# Table of minimum optical phonon frequency, bulk modulus and Debye temperature for crystals of space group Imm2 that contain nitrogen

This table covers 8 crystals of space group Imm2 that contain nitrogen. For each of them it gives the minimum optical phonon frequency, bulk modulus and Debye temperature. The values come from PET-OMat-S calculations run in UPET.

| crystal | min. optical phonon at Γ (cm⁻¹) | bulk modulus (GPa) | elastic Debye temperature (K) |
|---|---|---|---|
| TiNb3N4 | 206 | 299.81 | 781 |
| Nb3CrN4 | 174 | 289.20 | 733 |
| Ti3MoCN | 144 | 172.43 | 496 |
| Ta5NbC3N3 | 134 | 286.49 | 519 |
| TaNb2CN2 | 112 | 291.06 | 568 |
| Al3P2N | 148 | 100.70 | 606 |
| AlIn2As2N | 31 | 72.56 | 191 |
| TiTaN2 | 248 | 297.95 | 670 |

Sorted by bulk modulus, the table starts with AlIn2As2N at 72.56 GPa. It ends with TiNb3N4 at 299.81 GPa. The table shows a tendency. A higher bulk modulus usually comes with a higher Debye temperature. An exception appears with Ta5NbC3N3 and Al3P2N. With 286.49 GPa, Ta5NbC3N3 has the higher bulk modulus, while Al3P2N has 100.70 GPa. The Debye temperature of Ta5NbC3N3, 519 K, is lower than the 606 K of Al3P2N. Split the table into the 4 crystals that contain niobium and the others. The mean bulk modulus is 291.64 GPa in the first group. It is 160.91 GPa in the second.